# Calculated distance to the site's neighbours and change in volume per atom of point defects in crystals that contain tungsten

Here we look at 16 point defects in crystals that contain tungsten. For each one, the table gives the distance to the site's neighbours and change in volume per atom, calculated with r2SCAN using the unnamed code.

| crystal | crystal structure | defect | mean distance to neighbours (Å) | change in volume (%) |
|---|---|---|---|---|
| WMoO6 | P4/mmm | V-doped, cell of 32 atoms | 1.87 | -1.1 |
| TaW | P2/m | V-doped, cell of 32 atoms | 2.75 | -0.8 |
| Ta15W | Pm-3m | V-doped, cell of 32 atoms | 2.83 | -0.8 |
| WSi4C5 | R3m | P-doped, cell of 40 atoms | 1.83 | -0.7 |
| TiWSi3C5 | P3m1 | N-doped, cell of 40 atoms | 1.94 | -0.6 |
| TiW7 | P2/m | V-doped, cell of 32 atoms | 2.72 | -0.5 |
| WGe | P2_13 | 6.25% P | 2.82 | -0.4 |
| HfW2O8 | P-3m1 | Mo-doped, cell of 33 atoms | 1.77 | 0.0 |
| Ta2W2Si7Ge | Cm | Al-doped, cell of 48 atoms | 2.67 | 0.1 |
| W | bcc | 3.12% Nb | 2.76 | 0.3 |
| W3Mo2 | I4/mmm | Ta-doped, cell of 25 atoms | 2.76 | 0.5 |
| AlWO4 | C2/m | 25% Co | 2.00 | 1.9 |
| WN | wurtzite | Sb-doped, cell of 36 atoms | 2.48 | 2.0 |
| HfWN2 | P-6m2 | Cl-doped, cell of 36 atoms | 2.37 | 2.3 |
| WB2 | P6_3/mmc | Ga-doped, cell of 48 atoms | 1.91 | 2.6 |
| TaWO4 | Cmmm | 12.5% Br | 2.68 | 20.2 |

The largest change in volume per atom belongs to TaWO4 with 12.5% Br (20.2 %), and the smallest to V-doped WMoO6 (-1.1 %). Knowing the distance to the site's neighbours of a crystal here does not tell you much about its change in volume per atom.